# Computed values for crystals of space group Fm-3m: density, volume per atom and band gap

Each row of the table is one of 12 crystals of space group Fm-3m. The density, volume per atom and band gap are given for each. The calculations used PBE and were run in Quantum ESPRESSO.

| crystal | density (g/cm³) | volume per atom (Å³) | band gap (eV) |
|---|---|---|---|
| Cs2InBiCl6 | 3.5 | 37.8 | 1.36 |
| MnFePt6 | 17.7 | 15.0 | 0.00 |
| FeNi7 | 8.8 | 11.0 | 0.00 |
| AlFe3 | 6.8 | 11.8 | 0.00 |
| Cs2GaAgF6 | 5.1 | 18.0 | 2.67 |
| AlCu3 | 7.2 | 12.5 | 0.00 |
| MnFeNi6 | 8.6 | 11.2 | 0.00 |
| MnFePd6 | 10.4 | 14.9 | 0.00 |
| K3Sb | 2.6 | 38.4 | 0.74 |
| Pt7Sb | 19.0 | 16.2 | 0.00 |
| Ni3Sn | 9.4 | 13.1 | 0.00 |
| YB12 | 3.5 | 8.1 | 0.00 |

Which crystal has the largest volume per atom? It is K3Sb, at 38.4 Å³. The smallest belongs to YB12, at 8.1 Å³. There is a trend here. As the band gap goes up, the volume per atom tends to go up too. Expect some exceptions. The trend does not hold for every pair. Compare Cs2GaAgF6 with K3Sb. The band gap of Cs2GaAgF6 is 2.67 eV, that of K3Sb is 0.74 eV. But the volume per atom of Cs2GaAgF6 is smaller, at 18.0 Å³ against 38.4 Å³. Here is a simple series: MnFeNi6 11.2 Å³, MnFePd6 14.9 Å³, MnFePt6 15.0 Å³. Going down the group, the volume per atom increases every time. Keep in mind that PBE tends to overestimate volumes a little. So its densities are slightly too low.